### Point defects in crystals that contain titanium: maximum shift of a host atom, outward shift of the neighbours and defect formation energy

Below are the maximum shift of a host atom, outward shift of the neighbours and defect formation energy of 9 point defects in crystals that contain titanium. They were calculated, not measured. The method was MACE-MPA-0, and the program was MACE.

| crystal | crystal structure | defect | max. shift of a host atom (Å) | mean outward shift of neighbours (Å) | defect formation energy (eV) |
|---|---|---|---|---|---|
| HfTiSn2S8 | C2/m | Hf-on-Sn antisite, cell of 24 atoms | 0.087 | -0.036 | -3.60 |
| TiAlCu6 | Pmm2 | Cu vacancy (site 1 of 4), cell of 31 atoms | 0.129 | -0.030 | 1.09 |
| Ti4CN3 | P4/mmm | C-on-N antisite (site 2 of 2), cell of 32 atoms | 0.033 | -0.017 | 1.69 |
| ZrTiAl2Sb2 | F222 | Zr vacancy, cell of 35 atoms | 0.153 | -0.056 | 2.47 |
| Ti2C | Fd-3m | C vacancy, cell of 23 atoms | 0.056 | 0.037 | 2.61 |
| SrTiNi2Sb2 | R3m | Sr vacancy, cell of 23 atoms | 0.049 | -0.022 | 2.77 |
| ZrTiN2 | C2/m | Ti vacancy (site 2 of 2), cell of 23 atoms | 0.151 | 0.119 | 2.98 |
| Ti4Al2WC3 | R3m | Ti vacancy (site 3 of 4), cell of 39 atoms | 0.071 | 0.071 | 4.54 |
| Hf2TiSiO8 | Cmm2 | O vacancy (site 2 of 4), cell of 23 atoms | 0.364 | 0.273 | 5.10 |

The table shows a tendency. A larger outward shift of the neighbours usually comes with a higher defect formation energy. The Cu vacancy in TiAlCu6 does not fit this pattern when set beside the Zr vacancy in ZrTiAl2Sb2. Its outward shift of the neighbours is larger, -0.030 Å against -0.056 Å. Its defect formation energy is lower, 1.09 eV against 2.47 eV. The largest outward shift of the neighbours in the table belongs to the O vacancy in Hf2TiSiO8, with 0.273 Å. The smallest belongs to the Zr vacancy in ZrTiAl2Sb2, with -0.056 Å. The energies are for neutral defects. The pure elements serve as the source and sink of exchanged atoms.